The table below lists the density of states near the Fermi level and change in volume per atom of 6 point defects in crystals that contain scandium, all calculated with r2SCAN+D3(BJ) in the unnamed plane-wave code.

```
crystal  crystal structure                      defect  DOS within 0.4 eV of the Fermi level (states/eV per atom)  change in volume (%)
ScAl2          cubic Laves                      25% Hf                                                      0.422                 −1.42
ScAl3           Cu3Au type                    6.25% Ti                                                      0.299                 −0.62
YSc4N5              I4/mmm  Cd-doped, cell of 50 atoms                                                      0.110                 −0.61
Sc5Ge3            P6_3/mcm  Sn-doped, cell of 32 atoms                                                      0.573                  1.36
Y3ScCu4              Im-3m  Sr-doped, cell of 32 atoms                                                      0.639                  2.47
Sc2C             CdI2 type   P-doped, cell of 27 atoms                                                      0.755                  2.98
```

Crystals with a larger change in volume per atom mostly have a higher density of states near the Fermi level as well, although the trend is not strict. Cd-doped YSc4N5 and ScAl2 with 25% Hf break the pattern: Cd-doped YSc4N5 has the larger change in volume per atom of the two (−0.61 % versus −1.42 %), and still its density of states near the Fermi level (0.110 states/eV per atom) is lower than that of ScAl2 with 25% Hf (0.422 states/eV per atom). The largest change in volume per atom in the table belongs to P-doped Sc2C (2.98 %), and the smallest to ScAl2 with 25% Hf (−1.42 %).